# Results table: density, shear modulus, lattice parameter a and bulk modulus of crystals of space group P2/m that contain antimony

Below are 6 crystals of space group P2/m that contain antimony with their density, shear modulus, lattice parameter a and bulk modulus, as calculated using SevenNet with SevenNet-l3i5.

| crystal | density (g/cm³) | shear modulus (GPa) | a (Å) | bulk modulus (GPa) |
|---|---|---|---|---|
| Mn3FeSb4 | 7.592 | 33 | 5.4596 | 45.5 |
| AlAgSb4O12 | 6.078 | 45 | 4.5864 | 125.4 |
| MnCoSb4 | 7.670 | 25 | 5.6596 | 57.7 |
| AlCuSb4O12 | 6.037 | 51 | 4.4488 | 132.9 |
| AlAuSb4O12 | 6.653 | 32 | 4.6054 | 132.3 |
| Fe3NiSb4 | 8.649 | 41 | 5.0975 | 116.2 |

- Of all entries, MnCoSb4 has the largest lattice parameter a at 5.6596 Å, while AlCuSb4O12 has the smallest at 4.4488 Å.
- Where lattice parameter a is larger, bulk modulus is usually lower.
- Against the tendency, MnCoSb4 shows a larger lattice parameter a than Mn3FeSb4 (5.6596 Å vs. 5.4596 Å), while its bulk modulus is higher (57.7 GPa vs. 45.5 GPa).
- Along the series AlCuSb4O12 4.4488 Å, AlAgSb4O12 4.5864 Å, AlAuSb4O12 4.6054 Å, one element moves down its group and the lattice parameter a rises at each step.
- The 3 crystals that contain oxygen have a mean lattice parameter a of 4.5469 Å. The others average 5.4056 Å.